The maximum atomic spin moments of crystals that contain titanium

Calculations with HSE06 in the unnamed plane-wave code provide the maximum atomic spin moments of the 12 crystals that contain titanium gathered in the table below. Before these calculations were made, the structures had been relaxed with a different method, PBE. The mean atomic mass is listed alongside the calculated values, although it follows simply from the composition given by the formula.

| crystal | mean atomic mass (u) | max. spin moment of an atom (μB) |
|---|---|---|
| HfTi2VSe8 (Pmmm) | 79.74 | 1.749 |
| HfTi2PbO6 (R32) | 57.74 | 0.637 |
| TiTaO4 (P2_1/c) | 48.80 | 0.676 |
| BaSrTiRuO6 (F-43m) | 46.99 | 1.177 |
| TiCo2WO8 (Amm2) | 39.80 | 2.956 |
| HfTi2VO8 (Pmmm) | 37.76 | 0.863 |
| TiRuO4 (Cmmm) | 35.49 | 1.217 |
| TiNbMn2O6 (R3) | 34.66 | 4.154 |
| ZrTi2VO8 (C222) | 30.49 | 0.794 |
| TiV3O8 (Immm) | 27.39 | 0.838 |
| TiVO4 (Imm2) | 27.13 | 0.814 |
| Ti3VO8 (P2/m) | 26.88 | 0.927 |

The maximum atomic spin moments range from 0.637 μB for HfTi2PbO6 up to 4.154 μB for TiNbMn2O6. The mean atomic mass and the maximum atomic spin moment of these crystals do not appear to be related in any clear way.